## Computed density and mean nearest-neighbour distance of crystals of space group Cm

The density and mean nearest-neighbour distance given here for 11 crystals of space group Cm were obtained by calculation, using PET-OMat-S+D3(BJ) as implemented in UPET 0.3.1. The mean atomic mass needs no calculation. It is given by the formula of each crystal.

| crystal | density (g/cm³) | mean atomic mass (u) | mean nearest-neighbour distance (Å) |
|---|---|---|---|
| Cd4Hg2Se5S | 6.2 | 106 | 2.62 |
| Hf3Se5S | 7.4 | 107 | 2.62 |
| Sn4SeS7 | 4.7 | 65 | 2.59 |
| AlIn3As4 | 5.2 | 84 | 2.55 |
| AlGaIn2AsP3 | 4.4 | 62 | 2.43 |
| Sc2GaIn3N6 | 6.9 | 49 | 2.22 |
| LaSc5GaN7 | 5.2 | 38 | 2.15 |
| Zn2SO | 4.8 | 45 | 2.08 |
| Ta3NbO10 | 6.7 | 57 | 1.94 |
| Ga3AlN4 | 5.4 | 37 | 1.92 |
| GaInH6N2F6 | 3.4 | 21 | 1.48 |

The mean nearest-neighbour distance hardly separates Cd4Hg2Se5S (2.62 Å) from Sn4SeS7 (2.59 Å), whereas the mean atomic mass does: 106 u for Cd4Hg2Se5S and 65 u for Sn4SeS7. Crystals with a larger mean nearest-neighbour distance mostly have a higher mean atomic mass as well, though not in every case. Compare LaSc5GaN7 with Ta3NbO10. Although LaSc5GaN7 has the larger mean nearest-neighbour distance (2.15 Å, against 1.94 Å for Ta3NbO10), its mean atomic mass of 38 u is lower than the 57 u of Ta3NbO10.